Crystals of space group P-6m2 and their calculated density of states near the Fermi level and mean nearest-neighbour distance

The table below lists the density of states near the Fermi level and mean nearest-neighbour distance of 6 crystals of space group P-6m2, all of which were calculated with PBE in VASP 6.6.1.

| crystal | DOS within 0.2 eV of the Fermi level (states/eV per atom) | mean nearest-neighbour distance (Å) |
|---|---|---|
| AlNi3Bi | 0.629 | 2.4292 |
| Cd3BiAs2P | 0.216 | 2.6602 |
| Al3Ag | 0.322 | 2.8430 |
| Sc2AlAs3 | 0.196 | 2.7273 |
| Ti4AlInO2 | 0.663 | 2.3230 |
| ScV2N2Cl | 0.750 | 2.0838 |

A general tendency emerges from the data, in that a lower density of states near the Fermi level is usually found in crystals with a larger mean nearest-neighbour distance. One pair that departs from this trend is Al3Ag and Cd3BiAs2P. Although the mean nearest-neighbour distance of Al3Ag is larger (2.8430 Å compared with 2.6602 Å), its density of states near the Fermi level of 0.322 states/eV per atom is higher than the 0.216 states/eV per atom found for Cd3BiAs2P. Within the table, Al3Ag has the largest mean nearest-neighbour distance, at 2.8430 Å, while ScV2N2Cl has the smallest, at 2.0838 Å.